### Table of maximum atomic spin moment and work function for films with (010) faces that contain boron

The values in the following table are maximum atomic spin moment and work function for 14 films with (010) faces that contain boron, all computed with PBEsol in GPAW 26.7.0.

| crystal | crystal structure | film | max. spin moment of an atom (μB) | work function (eV) |
|---|---|---|---|---|
| FeNiB(010) | Ima2 | 7.5 Å | 2.565 | 4.05 |
| Mn2Fe3Ni5B10(010) | – | 7 Å, Mn at the surface | 2.685 | 4.72 |
| MnFeB2(010) | Pmc2_1 | 8.1 Å | 1.986 | 4.91 |
| Fe3Ni5Pd2B10(010) | – | 7 Å, Pd at the surface | 0.808 | 4.94 |
| FeCo2NiB4(010) | – | 8 Å, Ni at the surface | 1.011 | 5.17 |
| FeB4(010) | Pnnm | 7.9 Å | 0.472 | 5.83 |
| CrFeB2(010) | Pmc2_1 | 12.2 Å | 1.539 | 4.61 |
| CoNiB(010) | Ima2 | 9.8 Å | 1.295 | 4.42 |
| MnFeCo2B4(010) | – | 8 Å, Mn at the surface | 2.652 | 4.66 |
| FeB(010) | Pnma | 8.8 Å | 1.598 | 4.95 |
| FeCoB(010) | Ima2 | 10.0 Å | 2.542 | 3.99 |
| FeCoB2(010) | – | 8 Å, Fe at the surface | 1.937 | 4.79 |
| Fe3Co2Ni5B10(010) | – | 7 Å, Co at the surface | 0.786 | 5.05 |
| FeNiB2(010) | Amm2 | 5.7 Å | 1.873 | 4.83 |

Of all entries, Mn2Fe3Ni5B10(010) shows the largest maximum atomic spin moment (2.685 μB) and FeB4(010) the smallest (0.472 μB). Broadly, a larger work function comes with a smaller maximum atomic spin moment in this table, although the pattern is not strict. MnFeB2(010) and CoNiB(010) go against this tendency. MnFeB2(010) has the larger work function (4.91 eV against 4.42 eV), yet its maximum atomic spin moment is larger (1.986 μB against 1.295 μB). Averaged over the 3 crystals that contain manganese, the maximum atomic spin moment is 2.441 μB. For the rest it is 1.493 μB.